# Lattice parameter a, density and formation energy of crystals with the zinc-blende structure

I ran PBEsol calculations in VASP 6.6.1 for 9 crystals with the zinc-blende structure. The table gives their lattice parameter a, density and formation energy. Unlike the other columns, the mean atomic mass is fixed by the formula.

| crystal | mean atomic mass (u) | a (Å) | density (g/cm³) | formation energy (eV/atom) |
|---|---|---|---|---|
| MoC | 53.98 | 4.647 | 7.146 | 0.4555 |
| RuSi | 64.58 | 5.261 | 5.892 | 0.3677 |
| ZrSi | 59.65 | 6.015 | 3.642 | 0.4823 |
| GaSb | 95.74 | 6.112 | 5.567 | -0.1187 |
| SnS | 75.38 | 6.420 | 3.784 | -0.1243 |
| TaN | 97.48 | 4.718 | 12.329 | -0.8152 |
| PdSe | 92.70 | 5.606 | 6.990 | -0.0733 |
| WP | 107.41 | 5.374 | 9.194 | 0.6315 |
| TaAs | 127.94 | 5.741 | 8.982 | 0.5869 |

Lattice parameter a and density mostly move in opposite directions. Where the lattice parameter a is larger, the density is usually lower. Compare TaAs with RuSi. TaAs has the larger lattice parameter a of the two, 5.741 Å against 5.261 Å. Its density is still higher, 8.982 g/cm³ against 5.892 g/cm³. The lattice parameter a ranges from 4.647 Å for MoC to 6.420 Å for SnS.